Using the unnamed code with r2SCAN, I calculated the maximum atomic spin moments of 17 crystals that contain manganese, as listed below. The crystal structures had been relaxed with LDA before these calculations. Unlike the other columns, the mean atomic mass came from the formula alone.

```json
[
  {"crystal": "MnO2", "structure": "Pnma", "mean atomic mass (u)": 28.98, "max. spin moment of an atom (μB)": 2.48},
  {"crystal": "Mn2FeCoB4", "structure": "Pm", "mean atomic mass (u)": 33.49, "max. spin moment of an atom (μB)": 1.87},
  {"crystal": "MnMoO4", "structure": "P2/c", "mean atomic mass (u)": 35.81, "max. spin moment of an atom (μB)": 2.45},
  {"crystal": "MnMoN2", "structure": "P6_3/mmc", "mean atomic mass (u)": 44.73, "max. spin moment of an atom (μB)": 2.39},
  {"crystal": "MnZnS2", "structure": "P4/mmm", "mean atomic mass (u)": 46.11, "max. spin moment of an atom (μB)": 4.14},
  {"crystal": "MnRhP4", "structure": "P2/m", "mean atomic mass (u)": 46.96, "max. spin moment of an atom (μB)": 0.28},
  {"crystal": "Mn6ZnGeC2", "structure": "P4/mmm", "mean atomic mass (u)": 49.17, "max. spin moment of an atom (μB)": 2.47},
  {"crystal": "Mn2FeCo", "structure": "Pmmm", "mean atomic mass (u)": 56.16, "max. spin moment of an atom (μB)": 2.83},
  {"crystal": "MnFe5Se6", "structure": "P-3m1", "mean atomic mass (u)": 67.33, "max. spin moment of an atom (μB)": 3.76},
  {"crystal": "Mn2CoRu", "structure": "Pmmm", "mean atomic mass (u)": 67.47, "max. spin moment of an atom (μB)": 2.86},
  {"crystal": "Mn2CoPd", "structure": "Pmmm", "mean atomic mass (u)": 68.81, "max. spin moment of an atom (μB)": 3.47},
  {"crystal": "NbMnGe", "structure": "P-62m", "mean atomic mass (u)": 73.49, "max. spin moment of an atom (μB)": 2.94},
  {"crystal": "LaMnCoGe", "structure": "R3m", "mean atomic mass (u)": 81.35, "max. spin moment of an atom (μB)": 2.86},
  {"crystal": "MnZnTe2", "structure": "R3m", "mean atomic mass (u)": 93.88, "max. spin moment of an atom (μB)": 4.32},
  {"crystal": "MnCoNi3Pt3", "structure": "P-4m2", "mean atomic mass (u)": 109.40, "max. spin moment of an atom (μB)": 3.61},
  {"crystal": "MnPt2Se3", "structure": "P-3m1", "mean atomic mass (u)": 113.67, "max. spin moment of an atom (μB)": 4.26},
  {"crystal": "MnAuSb", "structure": "P4/nmm", "mean atomic mass (u)": 124.56, "max. spin moment of an atom (μB)": 3.53}
]
```

MnZnTe2 had the largest maximum atomic spin moment in the table (4.32 μB), and MnRhP4 had the smallest maximum atomic spin moment (0.28 μB). Crystals with a larger maximum atomic spin moment mostly had a higher mean atomic mass as well. One exception was MnZnS2: its maximum atomic spin moment was larger than that of LaMnCoGe (4.14 μB against 2.86 μB), yet its mean atomic mass was lower (46.11 u against 81.35 u). MnO2 and MnRhP4 broke the trend as well: MnO2 had the larger maximum atomic spin moment (2.48 μB against 0.28 μB), yet its mean atomic mass was lower than that of MnRhP4 (28.98 u against 46.96 u). Similar maximum atomic spin moment did not mean similar mean atomic mass here: Mn2CoPd and MnAuSb had 3.47 μB and 3.53 μB, but 68.81 u and 124.56 u.